Crystals that contain silicon: volume per atom, density and formation energy

Values: volume per atom, density and formation energy of 13 crystals that contain silicon, obtained from PBE calculations run in VASP 6.6.1. No calculation is needed for the mean atomic mass: the formula gives it.

| crystal | structure | mean atomic mass (u) | volume per atom (Å³) | density (g/cm³) | formation energy (eV/atom) |
|---|---|---|---|---|---|
| CaSi4 | Fmmm | 30.48 | 18.73 | 2.70 | -0.06 |
| Al4SiC2 | R3m | 22.86 | 14.25 | 2.66 | 0.18 |
| Si4C | R-3m | 24.87 | 16.15 | 2.56 | 0.29 |
| KSiSn2P3 | Pmc2_1 | 56.79 | 27.34 | 3.45 | -0.20 |
| NbW2Si5Ge | Cm | 74.85 | 14.31 | 8.69 | -0.32 |
| Ta3NbSi4 | Pmm2 | 93.51 | 16.07 | 9.66 | -0.30 |
| Pd2SiGe | P2_1/c | 78.39 | 15.83 | 8.22 | -0.49 |
| SiGe3O8 | Cc | 31.16 | 9.31 | 5.56 | -1.85 |
| Hf4Co4Si7 | I4/mmm | 76.42 | 13.89 | 9.14 | -0.79 |
| CoNiSi4 | P4/nmm | 38.33 | 13.01 | 4.89 | -0.44 |
| PdPt3SiGe | Pmma | 132.06 | 15.41 | 14.23 | -0.37 |
| HfTi3Si8 | C222 | 45.56 | 14.70 | 5.15 | -0.53 |
| Si3GePb2 | P-6m2 | 95.21 | 27.64 | 5.72 | 0.36 |

The volume per atom is largest for Si3GePb2, at 27.64 Å³, and smallest for SiGe3O8, at 9.31 Å³. Crystals with a higher formation energy mostly have a larger volume per atom as well. Al4SiC2 goes against this: its formation energy is higher than that of Pd2SiGe (0.18 eV/atom against -0.49 eV/atom), yet its volume per atom is smaller (14.25 Å³ against 15.83 Å³).

Not all of these crystals need be makeable: such calculations do not show this, and some exist only on paper.